# Table of calculated maximum zone-centre phonon frequency without LO shift and basal-plane phonon-limited resistivity at 300 K for crystals with the hcp structure

This section reports calculated maximum zone-centre phonon frequency without LO shift and basal-plane phonon-limited resistivity at 300 K for 10 crystals with the hcp structure. All values were obtained with r2SCAN as implemented in the unnamed code.

```
crystal,"max. phonon at Γ, no LO shift (cm⁻¹)",basal-plane phonon-limited resistivity at 300 K (μΩ cm)
Cu,258.5,2.3
Be,713.7,2.9
Hf,93.8,27.7
Lu,127.2,73.5
Rh,244.1,10.8
Zr,144.9,44.7
Ru,259.4,7.2
Sc,236.9,85.1
Os,219.8,8.6
Ir,199.1,10.7
```

As a rule, the crystals whose maximum zone-centre phonon frequency without LO shift is higher are those whose basal-plane phonon-limited resistivity at 300 K is lower. The tendency is not without exceptions. The tendency does not hold for Sc and Hf: with 236.9 cm⁻¹ the maximum zone-centre phonon frequency without LO shift of Sc is higher than the 93.8 cm⁻¹ of Hf, while the basal-plane phonon-limited resistivity at 300 K of Sc, 85.1 μΩ cm, is higher than that of Hf, 27.7 μΩ cm. The comparison of Rh with Os gives a further counterexample. Here Rh has the higher maximum zone-centre phonon frequency without LO shift (244.1 cm⁻¹ versus 219.8 cm⁻¹), and its basal-plane phonon-limited resistivity at 300 K, at 10.8 μΩ cm, is nevertheless higher than the value of 8.6 μΩ cm for Os. At the two ends of the range in basal-plane phonon-limited resistivity at 300 K are Cu, with 2.3 μΩ cm, and Sc, with 85.1 μΩ cm.